Below are calculated work function, net spin moment per atom and density of states near the Fermi level for 14 films that contain cobalt. The method throughout is PBE, and the code is GPAW. Keep in mind that the geometries were taken from a PBEsol relaxation done beforehand.

```
crystal	crystal structure	film	work function (eV)	net moment per atom (μB)	DOS within 0.2 eV of the Fermi level (states/eV per atom)
CoCuAg2(110)	P4mm	3.8 Å	4.548	0.4	0.586
CoPt2Ir(010)	–	8 Å, Co at the surface	4.973	0.6	1.489
Co2Cu3Ru(11-20)	–	7 Å, Ru at the surface	4.478	0.8	0.998
CoCu(11-20)	WC type	7.4 Å	3.876	0.8	1.026
MnBe2Co(110)	Heusler	5.6 Å	4.802	0.9	0.673
Co4Pt2Rh3(001)	–	12 Å, Pt at the surface	5.309	0.9	1.442
Co3Ag2Pd(11-20)	–	8 Å, Pd at the surface	4.526	0.9	1.075
CoPt(001)	–	9 Å, Pt at the surface	5.306	1.2	1.225
AlFeCo2(110)	Heusler	6.0 Å	4.496	1.2	0.778
Co2PtRh(001)	–	9 Å, Rh at the surface	4.883	1.3	1.170
Co3Ag(100)	Pmmn	4.1 Å	4.695	1.3	1.109
MnCo(110)	CsCl type	9.9 Å	4.738	2.0	1.117
FeCo(010)	Cmmm	8.0 Å	4.027	2.2	1.054
Fe3Co(010)	Cmmm	4.0 Å	3.707	2.5	0.933
```

The work function ranges from 3.707 eV for Fe3Co(010) up to 5.309 eV for Co4Pt2Rh3(001). Crystals with a larger work function tend to have a higher density of states near the Fermi level as well, though this is a tendency and not a strict rule. For CoCuAg2(110) and CoCu(11-20) the rule breaks down. The work function is 4.548 eV for CoCuAg2(110) and 3.876 eV for CoCu(11-20), while the density of states near the Fermi level is 0.586 states/eV per atom for CoCuAg2(110) and 1.026 states/eV per atom for CoCu(11-20), so the density of states near the Fermi level of CoCuAg2(110) is lower. For the 4 entries that contain platinum, the mean work function comes to 5.118 eV. For all other entries it is 4.389 eV.